Table of mean nearest-neighbour distance, elastic constant C44 and elastic constant C12 for crystals that contain indium

The table below lists the mean nearest-neighbour distance, elastic constant C44 and elastic constant C12 of 9 crystals that contain indium, calculated with SevenNet-0 in SevenNet. The mean atomic mass is included for comparison. It follows from the formula and was not calculated.

```
crystal	mean nearest-neighbour distance (Å)	C44 (GPa)	mean atomic mass (u)	C12 (GPa)
GaInO3 (R3c)	1.9922	49.15	46.5	141
ScAl2InO6 (P-3m1)	1.9394	111.58	31.0	142
AlIn4As5 (I-4)	2.5844	22.50	86.1	33
La2ScInO6 (R3)	2.1774	52.41	53.4	121
In3Co (P6_3/mmc)	2.6618	13.33	100.8	46
In3SbAsP (P3m1)	2.6536	12.39	95.4	30
MgIn2O4 (spinel)	2.0996	59.51	45.4	102
Zr3HfAlInN2 (P3m1)	2.4576	47.81	77.7	98
Ga2In5As6P (R3m)	2.5796	18.34	85.3	35
```

Where the elastic constant C12 is higher, the mean nearest-neighbour distance is mostly smaller. In3Co goes against this trend. Its elastic constant C12 is higher than that of AlIn4As5, 46 GPa against 33 GPa. Yet its mean nearest-neighbour distance is larger, 2.6618 Å against 2.5844 Å. The elastic constant C12 ranges from 30 GPa for In3SbAsP to 142 GPa for ScAl2InO6.